The table below lists the band gap and mean nearest-neighbour distance I have calculated so far for 8 sheets that contain gallium, using PBEsol in VASP 6.6.1.

| crystal | band gap (eV) | mean nearest-neighbour distance (Å) |
|---|---|---|
| AlGa2Sb3Te9 | 0.00 | 2.845 |
| KGaSeS | 0.00 | 2.742 |
| AlGaIn4Te6 | 1.61 | 2.695 |
| GaTlSe2 | 0.74 | 2.575 |
| Ga3Tl3Te2Se4 | 0.53 | 2.572 |
| AlGaIn4Se6 | 1.74 | 2.534 |
| AlGaTeSe | 1.36 | 2.511 |
| AlGaIn4S6 | 2.08 | 2.403 |

For the 3 entries that contain indium, I get a mean band gap of 1.81 eV. The other crystals give a mean of 0.53 eV. I see a general tendency for a larger mean nearest-neighbour distance to go with a smaller band gap. The trend fails for AlGaIn4Te6 and Ga3Tl3Te2Se4. AlGaIn4Te6 leads in mean nearest-neighbour distance, 2.695 Å to 2.572 Å, and yet its band gap of 1.61 eV is larger than the 0.53 eV of Ga3Tl3Te2Se4.